For 19 point defects in crystals that contain molybdenum, the gap between filled and empty levels, outward shift of the neighbours and defect formation energy given here were calculated with PBE+D3(BJ), using VASP 6.6.1.

```
crystal     crystal structure                                                                  defect  gap between filled and empty levels (eV)  mean outward shift of neighbours (Å)  defect formation energy (eV)
Mo2Se3S                 P-6m2                       Se-on-Mo antisite (site 2 of 3), cell of 36 atoms                                     0.000                                  0.17                         5.074
WMoSeS3                  P3m1                                      S-on-Mo antisite, cell of 24 atoms                                     0.000                                  0.09                         5.659
W3MoSe4S4                  Pm                        Se-on-W antisite (site 1 of 3), cell of 24 atoms                                     0.029                                  0.07                         5.493
WMoTe2Se2                P3m1                      Te-on-Se antisite (next to 3 Mo), cell of 24 atoms                                     0.580                                  0.05                         0.640
W2Mo2TeSe7                 Pm                       Te-on-Se antisite (site 6 of 7), cell of 24 atoms                                     0.684                                  0.04                         0.815
Mo4TeSe4S3                 Cm                       Te-on-Se antisite (site 4 of 4), cell of 24 atoms                                     0.604                                  0.04                         0.637
WMo3Se2S6                P3m1                        Se-on-S antisite (site 4 of 6), cell of 36 atoms                                     0.407                                  0.04                         0.589
W3MoS8                   Pmm2                         S-on-W antisite (site 1 of 3), cell of 24 atoms                                     0.000                                  0.02                         5.735
WMoSe2S2                 P3m1                               S vacancy (site 1 of 4), cell of 35 atoms                                     0.000                                  0.01                         3.464
W2Mo2Se5S3               P3m1                               S vacancy (site 3 of 3), cell of 35 atoms                                     0.032                                  0.01                         3.477
W2Mo2Se3S5                 Pm               Mo-on-W antisite (next to 4 S and 2 Se), cell of 24 atoms                                     0.783                                  0.00                        -0.234
WMoP2Cl2                 P3m1                               P vacancy (next to 3 W), cell of 23 atoms                                     0.000                                 -0.02                         2.755
Mo4TeSe3S4               P3m1                              Se vacancy (site 1 of 3), cell of 35 atoms                                     0.000                                 -0.02                         2.928
WMo3Se3S5                P3m1                              Se vacancy (site 2 of 3), cell of 35 atoms                                     0.309                                 -0.03                         2.757
MoSeS                   P-3m1                                            Se vacancy, cell of 23 atoms                                     0.000                                 -0.04                         2.826
Mo2SeS3                Pmn2_1                                            Se vacancy, cell of 23 atoms                                     0.290                                 -0.05                         2.791
WMoTeSe3                 P3m1                              Se vacancy (site 2 of 3), cell of 23 atoms                                     0.280                                 -0.08                         3.453
WMoSe4                  P-6m2  Mo vacancy, −1.2% biaxial strain in the (0001) plane, cell of 23 atoms                                     0.000                                 -0.08                         5.191
Mo2TeSe3                 Pmm2                                            Te vacancy, cell of 23 atoms                                     0.221                                 -0.09                         2.608
```

At 0.17 Å, the outward shift of the neighbours of the Se-on-Mo antisite in Mo2Se3S is the largest listed here. The smallest value, -0.09 Å, is that of the Te vacancy in Mo2TeSe3. For the crystals listed, the outward shift of the neighbours and the defect formation energy appear to be unrelated in any clear way. Each defect is taken as neutral, and its energy is computed for atoms exchanged with the pure elements.